The formation energy, band gap and mean nearest-neighbour distance reported here for 11 crystals that contain bismuth are calculated values. They were obtained with the unnamed code, using HSE06.

\begin{tabular}{lrrrr}
\hline
crystal & structure & formation energy (eV/atom) & band gap (eV) & mean nearest-neighbour distance (Å) \\
\hline
BiSb7 & R3m & -0.0006 & 0.00 & 2.9133 \\
Lu2BiAs & P4/nmm & -0.8762 & 0.00 & 2.7908 \\
Li2In4Bi2SeS3 & C2 & -0.6232 & 0.00 & 2.5662 \\
LaBiO4 & C2/c & -1.9722 & 2.67 & 2.0977 \\
In5Au6Bi & R32 & -0.2095 & 0.00 & 2.8081 \\
MgSn2Bi2 & R-3m & 0.0040 & 0.00 & 3.0492 \\
CrBiO3 & R3c & -1.6994 & 3.54 & 2.0377 \\
Al2GaCd3Bi3Te3 & Cm & -0.3062 & 0.19 & 2.7332 \\
LaBiTeO2 & I4mm & -1.9904 & 1.42 & 2.5613 \\
LuBiO4 & I4\_1/a & -1.9788 & 2.48 & 2.0536 \\
MgBi2O6 & C2/m & -1.0104 & 1.55 & 2.0142 \\
\hline
\end{tabular}

The band gaps and mean nearest-neighbour distances in the table are broadly anticorrelated: crystals with a larger band gap mostly show a smaller mean nearest-neighbour distance. This trend is not followed by LaBiO4 and MgBi2O6. For LaBiO4, the band gap is 2.67 eV and the mean nearest-neighbour distance is 2.0977 Å, while for MgBi2O6 they are 1.55 eV and 2.0142 Å. Thus the band gap of LaBiO4 is larger, but its mean nearest-neighbour distance is larger. The mean nearest-neighbour distance is largest for MgSn2Bi2 (3.0492 Å) and smallest for MgBi2O6 (2.0142 Å).

No conclusion about the synthesis of all of these crystals can be drawn from calculations of this type, and some of them have been described only on paper.